Set out below are the effective hole mass, density and formation energy of 10 crystals that contain silicon. Every value was calculated with VASP, using SCAN.

| crystal | structure | hole mass (mₑ) | density (g/cm³) | formation energy (eV/atom) |
|---|---|---|---|---|
| SiGe | wurtzite | 0.19 | 3.925 | 0.0462 |
| HfSi2C3 | P6_3mc | 0.52 | 6.235 | -0.1812 |
| TiSiC2 | P6_3mc | 0.69 | 3.555 | -0.2065 |
| ZrSi4GeN8 | F-43m | 1.64 | 4.896 | -0.9703 |
| BaNa2SiTe4 | I-42m | 0.73 | 4.291 | -0.9774 |
| La6Ag2SiGeS14 | P3 | 1.19 | 4.786 | -1.8323 |
| La3AgSiS7 | P6_3 | 1.27 | 4.680 | -1.8840 |
| Si2GeSnO8 | Cmmm | 1.34 | 5.650 | -2.3283 |
| SiO2 | rutile | 1.23 | 4.282 | -2.9634 |
| HfSiO4 | Cmmm | 1.67 | 7.489 | -3.2463 |

There is a general tendency for the formation energy to be lower in those crystals whose effective hole mass is larger. Compare ZrSi4GeN8 with SiO2: the effective hole mass is larger for ZrSi4GeN8 (1.64 mₑ, against 1.23 mₑ), whereas the formation energy is higher (-0.9703 eV/atom, against -2.9634 eV/atom). Of the crystals in the table, SiGe has the highest formation energy, at 0.0462 eV/atom, and HfSiO4 the lowest, at -3.2463 eV/atom.